# Crystals of space group P-6m2 that contain selenium: calculated Young's modulus and volume per atom

Listed below are 14 crystals of space group P-6m2 that contain selenium together with their Young's modulus and volume per atom, as calculated with PBE+D3(BJ) in the unnamed plane-wave code.

```json
[
  {"crystal": "WMoSe4", "Young's modulus (GPa)": 103, "volume per atom (Å³)": 19.79},
  {"crystal": "TaMoSe4", "Young's modulus (GPa)": 85, "volume per atom (Å³)": 20.32},
  {"crystal": "TiTaSe4", "Young's modulus (GPa)": 83, "volume per atom (Å³)": 20.64},
  {"crystal": "MoTeSe", "Young's modulus (GPa)": 97, "volume per atom (Å³)": 21.84},
  {"crystal": "WMoTe2Se2", "Young's modulus (GPa)": 101, "volume per atom (Å³)": 21.88},
  {"crystal": "Al2SeS", "Young's modulus (GPa)": 48, "volume per atom (Å³)": 22.98},
  {"crystal": "Ga2SeS", "Young's modulus (GPa)": 50, "volume per atom (Å³)": 22.98},
  {"crystal": "W2Te3Se", "Young's modulus (GPa)": 101, "volume per atom (Å³)": 23.10},
  {"crystal": "NbTeSe", "Young's modulus (GPa)": 41, "volume per atom (Å³)": 23.22},
  {"crystal": "GaSe", "Young's modulus (GPa)": 48, "volume per atom (Å³)": 24.45},
  {"crystal": "In2SeS", "Young's modulus (GPa)": 38, "volume per atom (Å³)": 27.92},
  {"crystal": "Ga4Te3Se", "Young's modulus (GPa)": 42, "volume per atom (Å³)": 28.64},
  {"crystal": "InSe", "Young's modulus (GPa)": 38, "volume per atom (Å³)": 29.30},
  {"crystal": "GaInTeSe", "Young's modulus (GPa)": 39, "volume per atom (Å³)": 29.76}
]
```

In this set, no crystal exceeds GaInTeSe in volume per atom (29.76 Å³), and none falls below WMoSe4 (19.79 Å³). As a rule, crystals with a higher Young's modulus tend to have a smaller volume per atom, though the tendency is not strict. One exception is W2Te3Se: its Young's modulus of 101 GPa is higher than that of TiTaSe4 (83 GPa), but its volume per atom, 23.10 Å³, is larger than the 20.64 Å³ of TiTaSe4. Likewise, WMoTe2Se2 and TaMoSe4 do not follow the general pattern: the Young's modulus is higher for WMoTe2Se2 (101 GPa) than for TaMoSe4 (85 GPa), while the volume per atom is larger for WMoTe2Se2 (21.88 Å³) than for TaMoSe4 (20.32 Å³). Averaged over the 3 crystals that contain indium, the volume per atom is 28.99 Å³, compared with 22.71 Å³ for the remaining ones.